## Summary of density, lattice parameter a and formation energy in crystals of the CsCl type

The table lists density, lattice parameter a and formation energy for 9 crystals of the CsCl type, calculated with r2SCAN in the unnamed code. The mean atomic mass is taken from the formula rather than computed.

| crystal | density (g/cm³) | a (Å) | formation energy (eV/atom) | mean atomic mass (u) |
|---|---|---|---|---|
| TiZn | 6.184 | 4.4127 | -0.235 | 57 |
| SnPb | 9.248 | 3.8824 | 0.163 | 163 |
| BaS | 4.988 | 3.8347 | -2.259 | 85 |
| SnSe | 6.651 | 3.6681 | -0.108 | 99 |
| TlAs | 9.520 | 3.6522 | 0.362 | 140 |
| InAu | 12.532 | 3.4569 | -0.106 | 156 |
| YRh | 7.992 | 3.4158 | -0.890 | 96 |
| HfMo | 12.577 | 3.3091 | 0.062 | 137 |
| InRh | 10.991 | 3.2041 | -0.514 | 109 |

The lattice parameter a spans from 3.2041 Å for InRh to 4.4127 Å for TiZn. Where the density is higher, the lattice parameter a is usually smaller. Compared with SnSe, SnPb has a higher density (9.248 g/cm³, 6.651 g/cm³) and still a larger lattice parameter a (3.8824 Å, 3.6681 Å).